This section looks at 9 crystals that contain zinc. For each of them, the band gap, volume per atom and density were calculated with PBE+U+D3(BJ), using the unnamed code.

| crystal | band gap (eV) | volume per atom (Å³) | density (g/cm³) |
|---|---|---|---|
| ZnCdTeSe (Pmm2) | 0.6 | 28.401 | 5.62 |
| Mg5ZnSe6 (P4/mmm) | 0.7 | 19.735 | 4.63 |
| Zn2TeS (P-4m2) | 1.1 | 23.738 | 5.08 |
| Zn4Te3S (P-43m) | 1.2 | 25.966 | 5.41 |
| Mg3Zn2HgO6 (C2) | 1.2 | 12.798 | 5.41 |
| ZnTe (zinc blende) | 1.4 | 28.334 | 5.65 |
| Zn4TeS3 (P-43m) | 1.4 | 21.625 | 4.66 |
| ZnS (zinc blende) | 2.3 | 19.588 | 4.13 |
| Mg5ZnO6 (P4/mmm) | 3.2 | 9.425 | 4.15 |

Of the crystals in the table, ZnCdTeSe has the largest volume per atom, at 28.401 Å³, and Mg5ZnO6 has the smallest volume per atom, at 9.425 Å³. As a rough trend, the density is higher for crystals whose volume per atom is larger. Zn4TeS3 departs from this tendency: its volume per atom is larger than that of Mg3Zn2HgO6 (21.625 Å³ against 12.798 Å³), yet its density is lower (4.66 g/cm³ against 5.41 g/cm³). Density can be found by dividing the mean atomic mass by the volume per atom. If the mass is given in u and the volume in Å³, the result is multiplied by 1.6605 to convert it to g/cm³. The mean volume per atom is 13.986 Å³ for the 3 crystals that contain magnesium and 24.609 Å³ for the others.